Listed: 11 crystals of space group P4/nmm, with their volume per atom and density from PBE+D3(BJ) calculations in the unnamed plane-wave code. Unlike the other columns, the mean atomic mass is not a result of the calculations but of the formula.

| crystal | mean atomic mass (u) | volume per atom (Å³) | density (g/cm³) |
|---|---|---|---|
| BaMgPF | 52.90 | 21.7 | 4.06 |
| BaMgAsF | 63.89 | 22.7 | 4.67 |
| BaMgSbF | 75.60 | 25.4 | 4.94 |
| GaN | 41.87 | 12.1 | 5.74 |
| Zr2C | 64.82 | 15.0 | 7.20 |
| LaRuAsO | 82.73 | 17.7 | 7.74 |
| PbO | 111.60 | 20.3 | 9.12 |
| InBi | 161.90 | 29.4 | 9.13 |
| HgTe | 164.09 | 28.7 | 9.49 |
| Hf2C | 123.00 | 14.7 | 13.89 |
| Re2B | 127.74 | 12.2 | 17.36 |

In most cases, the crystal with the higher mean atomic mass also has the higher density. An exception: the mean atomic mass of BaMgAsF is higher than that of GaN (63.89 u against 41.87 u), but its density is lower (4.67 g/cm³ against 5.74 g/cm³).

BaMgAsF has the heavier atoms but is still the less dense of the two. The reason is that its atoms take up more room: 22.7 Å³ per atom against 12.1 Å³ for GaN. Density is the mean atomic mass divided by the volume per atom, so the larger volume outweighs the heavier atoms. Range of the density: from 4.06 g/cm³ for BaMgPF to 17.36 g/cm³ for Re2B.